### Defect formation energy and maximum shift of a host atom of point defects in crystals that contain silicon

11 point defects in crystals that contain silicon were calculated with r2SCAN in the unnamed plane-wave code. The table gives their defect formation energy and maximum shift of a host atom.

\begin{tabular}{lrrrr}
\hline
crystal & crystal structure & defect & defect formation energy (eV) & max. shift of a host atom (Å) \\
\hline
SiGe2Sn3N8 & Pm & Sn-on-Ge antisite (site 2 of 2), cell of 28 atoms & 1.27 & 0.231 \\
Pt2SiGe & Pmc2\_1 & Ge interstitial, cell of 33 atoms & 4.08 & 2.281 \\
SiS2 & I-42d & S-on-Si antisite, cell of 24 atoms & 5.87 & 0.535 \\
Si4Ge3C & P-43m & C-on-Si antisite, cell of 64 atoms & 2.64 & 0.310 \\
Ni3RuSi8 & Pm-3m & Ni vacancy, cell of 23 atoms & 2.46 & 0.311 \\
Ti6SiGe2 & P-62m & Si vacancy, cell of 53 atoms & 3.02 & 0.335 \\
HfTiMo2Si4 & C2/m & Ti-on-Mo antisite, cell of 32 atoms & -0.32 & 0.084 \\
SiGe & Cm & Ge-on-Si antisite (site 6 of 6), cell of 48 atoms & 0.05 & 0.041 \\
TiSi & Cmmm & Si-on-Ti antisite, cell of 32 atoms & 0.49 & 0.212 \\
TiCoSi & P-62m & Ti vacancy, cell of 26 atoms & 3.27 & 0.354 \\
TiPd5Si & P4/mmm & Pd-on-Ti antisite, cell of 28 atoms & 2.08 & 0.053 \\
\hline
\end{tabular}

Crystals with a higher defect formation energy mostly have a larger maximum shift of a host atom as well. The Pd-on-Ti antisite in TiPd5Si and the Si-on-Ti antisite in TiSi go against this: the Pd-on-Ti antisite in TiPd5Si has the higher defect formation energy (2.08 eV against 0.49 eV), yet its maximum shift of a host atom is smaller, 0.053 Å against 0.212 Å. Of all entries, the S-on-Si antisite in SiS2 reaches the highest defect formation energy (5.87 eV), while the Ti-on-Mo antisite in HfTiMo2Si4 has the lowest (-0.32 eV). Energies are given for neutral defects, with atoms exchanged with the pure elements.